For 7 crystals of space group I4_1/amd, Poisson's ratio and longitudinal speed of sound were computed with the unnamed plane-wave code at the r2SCAN level and are collected below. The formula alone determines the mean atomic mass listed in the table.

| crystal | Poisson's ratio | mean atomic mass (u) | longitudinal speed of sound (km/s) |
|---|---|---|---|
| Si | 0.294 | 28.1 | 7.662 |
| SrWO4 | 0.348 | 55.9 | 4.250 |
| SnO2 | 0.349 | 50.2 | 6.253 |
| TiNbC2 | 0.198 | 41.2 | 9.550 |
| WB | 0.245 | 97.3 | 6.482 |
| TiO2 | 0.359 | 26.6 | 8.527 |
| NbO2 | 0.284 | 41.6 | 7.566 |

Across the set, longitudinal speed of sound spans 4.250 km/s (SrWO4) to 9.550 km/s (TiNbC2). The data show a tendency for mean atomic mass to be lower where longitudinal speed of sound is higher. For TiNbC2 and Si, the trend is reversed: 9.550 km/s against 7.662 km/s in longitudinal speed of sound, but 41.2 u against 28.1 u in mean atomic mass, so the mean atomic mass of TiNbC2 is higher.